Crystals that contain aluminium: volume per atom and density

We calculated volume per atom and density for 17 crystals that contain aluminium with PET-OMat-S, using UPET, and put the results in the table below. The mean atomic mass follows directly from the chemical formula, so no calculation was needed for it.

\begin{tabular}{lrrrr}
\hline
crystal & structure & volume per atom (Å³) & mean atomic mass (u) & density (g/cm³) \\
\hline
Cs3NbAl2Si3 & P-62m & 34.3 & 70.0 & 3.392 \\
AlGaIn2Sb4 & Pm & 33.2 & 101.7 & 5.090 \\
AlGa2Sb3 & P6\_3mc & 30.1 & 88.6 & 4.887 \\
La2AlSi & Amm2 & 27.3 & 83.2 & 5.056 \\
Al2GaIn5As8 & Pm & 27.2 & 81.1 & 4.943 \\
AlIn3As2P2 & Pm & 26.3 & 72.9 & 4.604 \\
AlIn3P4 & P-4m2 & 24.9 & 61.9 & 4.133 \\
AlBiS3 & R3c & 21.8 & 66.4 & 5.054 \\
Al2PBr & R-3m & 20.9 & 41.2 & 3.268 \\
EuAl3Ga & I4mm & 20.8 & 60.5 & 4.838 \\
CeYAl4 & F-43m & 20.7 & 56.2 & 4.495 \\
AlAg2Pt2As & P4mm & 17.7 & 118.0 & 11.040 \\
TaNbAl2N4O2 & P1 & 16.5 & 41.6 & 4.175 \\
AlWMo & Imm2 & 15.7 & 102.3 & 10.825 \\
Al2Ni & C2/m & 13.5 & 37.6 & 4.635 \\
VAlAg4O6 & F222 & 12.5 & 50.4 & 6.684 \\
AlB3P2N2 & R3m & 10.1 & 18.7 & 3.079 \\
\hline
\end{tabular}

- There's a general trend here: the higher the density, the higher the mean atomic mass, more or less.
- VAlAg4O6 and AlIn3As2P2 don't follow the trend. The density of VAlAg4O6 is 6.684 g/cm³, that of AlIn3As2P2 4.604 g/cm³, yet VAlAg4O6 has the lower mean atomic mass: 50.4 u against 72.9 u.
- Compare the volumes per atom: 26.3 Å³ for AlIn3As2P2 and 12.5 Å³ for VAlAg4O6. That difference is the whole reason AlIn3As2P2 comes out less dense, even though its atoms weigh more.
- Al2Ni and Cs3NbAl2Si3 don't follow it either: Al2Ni has the higher density, 4.635 g/cm³ to 3.392 g/cm³ for Cs3NbAl2Si3, but a mean atomic mass of 37.6 u, which is lower than the 70.0 u of Cs3NbAl2Si3.
- Why is Cs3NbAl2Si3 less dense than Al2Ni when its atoms are heavier? Each atom in Cs3NbAl2Si3 occupies 34.3 Å³, compared with 13.5 Å³ in Al2Ni, and that extra room outweighs the extra mass.
- If you split off the 4 crystals that contain phosphorus, their average density is 3.771 g/cm³, compared with 5.778 g/cm³ for the others.
- Of all the crystals listed, AlAg2Pt2As comes out with the highest density, 11.040 g/cm³, while AlB3P2N2 has the lowest, 3.079 g/cm³.